Effective electron mass and band gap of crystals that contain oxygen

The table below lists the effective electron mass and band gap of 7 crystals that contain oxygen, calculated with WC in Quantum ESPRESSO 7.5. Prior to these calculations, the geometries were relaxed with PBEsol.

| crystal | electron mass (mₑ) | band gap (eV) |
|---|---|---|
| Ca2HfSnO6 (Amm2) | 0.37 | 3.2 |
| HfGeO4 (P-42_1m) | 0.42 | 2.5 |
| MgScGaO4 (R3m) | 0.41 | 3.2 |
| ZrGeO4 (P-4m2) | 0.26 | 1.0 |
| LaYO3 (P3m1) | 0.98 | 4.0 |
| MgTiO3 (cubic perovskite) | 0.32 | 1.7 |
| ScAlO3 (P3m1) | 0.44 | 3.5 |

The largest band gap in the table is that of LaYO3, at 4.0 eV, whereas ZrGeO4, at 1.0 eV, has the smallest. In general, a larger effective electron mass is accompanied by a larger band gap. Not all crystals follow this pattern. The effective electron mass is larger for HfGeO4 (0.42 mₑ) than for Ca2HfSnO6 (0.37 mₑ), whereas the band gap of HfGeO4 (2.5 eV) is smaller than that of Ca2HfSnO6 (3.2 eV).